Table of work function and density of states near the Fermi level: films with (010) faces

I ran PBE calculations in VASP 6.6.1 for 9 films with (010) faces and collected their work function and density of states near the Fermi level in the table below. I did not relax the structures with the method used for these numbers. They were relaxed with PBEsol first.

\begin{tabular}{lrrrr}
\hline
crystal & crystal structure & film & work function (eV) & DOS within 0.2 eV of the Fermi level (states/eV per atom) \\
\hline
TiTaAl4(010) & Amm2 & 7.8 Å & 4.3 & 0.505 \\
NiIrGe2(010) & P2\_1/m & 7.2 Å & 4.7 & 0.559 \\
W4Mo(010) & Fmmm & 6.7 Å & 4.8 & 0.922 \\
NiPtGe(010) & Pmmn & 11.0 Å & 4.9 & 0.597 \\
Ca2GaSn(010) & Amm2 & 4.5 Å & 2.1 & 0.665 \\
CuSe2(010) & Pnnm & 15.3 Å & 5.0 & 0.523 \\
FeCoNi(010) & Imm2 & 3.5 Å & 4.6 & 1.523 \\
Ga(010) & Cmce & 11.5 Å & 4.4 & 0.568 \\
HfWO4(010) & Pmmm & 17.1 Å & 3.3 & 0.638 \\
\hline
\end{tabular}

I get the largest work function for CuSe2(010), at 5.0 eV, and the smallest work function for Ca2GaSn(010), at 2.1 eV. I see no clear relation between work function and density of states near the Fermi level in this table.